Here we have 8 films that contain magnesium, and for each one the band gap, ionisation energy and electron affinity were calculated with r2SCAN+D4, using VASP. All crystal structures had been relaxed with r2SCAN before these calculations were run.

| crystal | crystal structure | film | band gap (eV) | ionisation energy (eV) | electron affinity (eV) |
|---|---|---|---|---|---|
| NaMgSb(101) | P4/nmm | 11.8 Å | 0.9 | 4.9 | 3.942 |
| MgS2(11-20) | R-3m | 3.9 Å | 2.1 | 5.9 | 3.788 |
| MgSb2O6(100) | P4_2/mnm | 9.4 Å | 2.3 | 8.6 | 6.263 |
| MgO(110) | rock salt | 19.3 Å | 2.7 | 4.8 | 2.097 |
| MgCdS2(11-20) | R3m | 8.1 Å | 2.9 | 6.5 | 3.635 |
| MgTe(11-20) | wurtzite | 6.9 Å | 3.3 | 6.0 | 2.761 |
| MgH2(001) | rutile | 9.0 Å | 4.0 | 5.7 | 1.684 |
| BaMgC2O6(11-20) | R-3m | 10.1 Å | 4.4 | 6.9 | 2.434 |

If you run down the column, MgSb2O6(100) has the largest electron affinity at 6.263 eV, and MgH2(001) has the smallest at 1.684 eV. If you sort by band gap, the electron affinities tend to drop as you go, so a larger band gap mostly goes with a smaller electron affinity. The tendency does not hold for every pair. MgTe(11-20) has the larger band gap (3.3 eV against 2.7 eV for MgO(110)), yet its electron affinity of 2.761 eV is larger than that of MgO(110), at 2.097 eV.